Results for electron affinity, ionisation energy and minimum direct gap of films with (010) faces

The following table gives the calculated electron affinity, ionisation energy and minimum direct gap of 8 films with (010) faces. The calculations were carried out with r2SCAN in GPAW.

```
crystal         crystal structure    film  electron affinity (eV)  ionisation energy (eV)  minimum direct gap (eV)
CaH2(010)                    Pnma   8.9 Å                    0.93                     4.7                    3.956
NaHO(010)                  P2_1/m   8.4 Å                    1.20                     4.5                    3.310
CaF2(010)                  Pmc2_1  16.7 Å                    1.78                     8.3                    6.528
HfO2(010)                  Pca2_1  10.0 Å                    3.28                     7.4                    4.160
AlGaInAs3(010)               Imm2   4.1 Å                    3.74                     5.5                    1.721
In3SbAsP(010)                  Cm   6.5 Å                    4.43                     5.1                    1.079
SnSiO4(010)              P2_12_12   9.8 Å                    4.83                     7.4                    2.599
HfTiS4(010)                    Pc   6.2 Å                    5.39                     6.9                    1.512
```

At one end of the range lies CaF2(010), with a minimum direct gap of 6.528 eV, and at the other end lies In3SbAsP(010), with a minimum direct gap of 1.079 eV. The electron affinity and the minimum direct gap are broadly related in the opposite sense, a larger electron affinity usually going with a smaller minimum direct gap. An exception is provided by CaF2(010) and CaH2(010). The electron affinity is larger for CaF2(010), at 1.78 eV compared with 0.93 eV, yet the minimum direct gap of CaF2(010) is larger, at 6.528 eV compared with 3.956 eV.